Using Quantum ESPRESSO with PBE+D3(BJ), the maximum atomic spin moment and gap between filled and empty levels were computed for 13 point defects in crystals that contain iodine. The table below summarises the results.

```
crystal     crystal structure                                                                 defect  max. spin moment of an atom (μB)  gap between filled and empty levels (eV)
Sb2SeSI2               Pmn2_1                                       H interstitial, cell of 25 atoms                               0.2                                      0.00
BiSeI                    Pnma                                           Bi vacancy, cell of 23 atoms                               0.2                                      0.00
LiAgAu2I8                 P-1                    I vacancy (next to 1 Au and 2 Li), cell of 23 atoms                               0.2                                      0.00
CdI2                     P3m1                                                               4.17% Se                               0.3                                      0.00
SbSeI                    Pnma                                                               12.5% Te                               0.4                                      0.03
SbSI                     Pnma                                             Te-doped, cell of 24 atoms                               0.4                                      0.04
LiAuI4                 P2_1/c                              I vacancy (2-fold site), cell of 23 atoms                               0.2                                      0.05
PbI2                CdI2 type  Ga-doped, −0.75% biaxial strain in the (0001) plane, cell of 27 atoms                               0.3                                      0.05
Hg3AsSe4I              P6_3mc                                              P-doped, cell of 36 atoms                               0.2                                      0.06
SnPb2I4Br2               P3m1                                             Te-doped, cell of 36 atoms                               0.3                                      0.08
HgIBr                   P-4m2                                                               12.5% Te                               0.3                                      0.15
LaIO                   P4/nmm                                            I vacancy, cell of 23 atoms                               0.0                                      0.22
BeI2                     Ibam                                                                  10% B                               0.3                                      0.35
```

Within this table, the maximum atomic spin moment showed no consistent dependence on the gap between filled and empty levels.